Listed are 8 crystals that contain oxygen together with their effective hole mass and effective electron mass. The values were calculated in FLEUR with LDA. The crystal structures had been relaxed with HSE06 before these calculations were performed.

```
crystal	structure	hole mass (mₑ)	electron mass (mₑ)
TiZn2GeO6	R3	2.612	1.630
Ba3SnO4	Amm2	0.679	1.128
Nb2O5	C2/m	1.890	0.653
BeO	P4_2/mnm	1.201	0.608
SrO	CsCl type	0.734	0.496
CaSiO3	cubic perovskite	0.861	0.395
LaBiO4	C2/c	2.345	0.379
GaInAg2O4	P2/m	0.691	0.303
```

The effective electron mass ranges from 0.303 mₑ for GaInAg2O4 to 1.630 mₑ for TiZn2GeO6. Comparing the effective electron mass with the effective hole mass across the table reveals no evident trend.